### Table of maximum atomic spin moment and band gap on the k-point mesh for crystals that contain thallium

The table below lists the maximum atomic spin moment and band gap on the k-point mesh of 12 crystals that contain thallium, calculated with r2SCAN in VASP. Geometries were taken from a previous relaxation with PBE+U. A gap below 0.1 eV counts as zero.

| crystal | structure | max. spin moment of an atom (μB) | gap on the k-point mesh (eV) |
|---|---|---|---|
| Tl2CoAuF6 | P-1 | 2.8 | 0.0 |
| VMn3TlO6 | Cm | 4.4 | 0.0 |
| Mn7TlO12 | Im-3 | 3.9 | 0.0 |
| Sr4V3TlO12 | I4/mmm | 0.9 | 0.3 |
| Tl2Co2O3 | P4_32_12 | 2.5 | 0.8 |
| Na3Tl3CoO4 | P6_3mc | 2.5 | 0.8 |
| Tl2CoF5 | Cmcm | 3.2 | 1.0 |
| RbTl2CoO3 | Pmmn | 2.8 | 1.2 |
| MnTl4AgF9 | Pmc2_1 | 2.8 | 1.4 |
| RbV2TlO6 | Pm | 0.0 | 2.5 |
| Rb2VTlO4 | P2_1/m | 0.0 | 3.6 |
| Hf2MnTlF11 | C2/m | 4.7 | 4.6 |

When maximum atomic spin moment is compared with band gap on the k-point mesh, no clear pattern is found for these crystals.